Below are the distance to the site's neighbours and change in volume per atom of 8 iodine-doped crystals that contain tellurium, all calculated in VASP 6.6.1 at the rev-vdW-DF2 level.

```json
[
  {"crystal": "SbTe", "crystal structure": "P-3m1", "defect": "I-doped, cell of 48 atoms", "mean distance to neighbours (Å)": 3.2967, "change in volume (%)": 0.42},
  {"crystal": "Sb2Te3", "crystal structure": "R-3m", "defect": "I-doped, cell of 35 atoms", "mean distance to neighbours (Å)": 3.2530, "change in volume (%)": 0.57},
  {"crystal": "HfTaTe4", "crystal structure": "P2/m", "defect": "I-doped, cell of 24 atoms", "mean distance to neighbours (Å)": 2.9667, "change in volume (%)": 1.16},
  {"crystal": "WMo3Te8", "crystal structure": "P-6m2", "defect": "I-doped, cell of 36 atoms", "mean distance to neighbours (Å)": 2.8184, "change in volume (%)": -0.24},
  {"crystal": "W4TeSe7", "crystal structure": "P3m1", "defect": "I-doped, cell of 36 atoms", "mean distance to neighbours (Å)": 2.8135, "change in volume (%)": 0.82},
  {"crystal": "WMo3Te6Se2", "crystal structure": "P-6m2", "defect": "I-doped, cell of 36 atoms", "mean distance to neighbours (Å)": 2.8093, "change in volume (%)": 0.97},
  {"crystal": "Mo4Te5S3", "crystal structure": "Cm", "defect": "I-doped, cell of 24 atoms", "mean distance to neighbours (Å)": 2.7955, "change in volume (%)": 2.44},
  {"crystal": "WMoTe4", "crystal structure": "P-6m2", "defect": "I-doped, +1% biaxial strain in the (0001) plane, cell of 24 atoms", "mean distance to neighbours (Å)": 2.7662, "change in volume (%)": 1.17}
]
```

The distance to the site's neighbours is largest for I-doped SbTe, at 3.2967 Å, and smallest for I-doped WMoTe4, at 2.7662 Å. In most pairs of crystals, the one with the larger distance to the site's neighbours has the smaller change in volume per atom. Compare I-doped Sb2Te3 and I-doped WMo3Te8: the distance to the site's neighbours is 3.2530 Å against 2.8184 Å, so larger for I-doped Sb2Te3, but the change in volume per atom of I-doped Sb2Te3, 0.57 %, is larger than the -0.24 % of I-doped WMo3Te8. I-doped HfTaTe4 and I-doped W4TeSe7 likewise run against the trend, since the distance to the site's neighbours of I-doped HfTaTe4 is larger, 2.9667 Å compared with 2.8135 Å, while its change in volume per atom is larger, 1.16 % compared with 0.82 %. With distance to the site's neighbours 2.8135 Å for I-doped W4TeSe7 and 2.7955 Å for I-doped Mo4Te5S3, the two are close, yet their changes in volume per atom differ clearly: 0.82 % against 2.44 %. The 4 crystals that contain molybdenum average 2.7973 Å in distance to the site's neighbours, the others 3.0825 Å.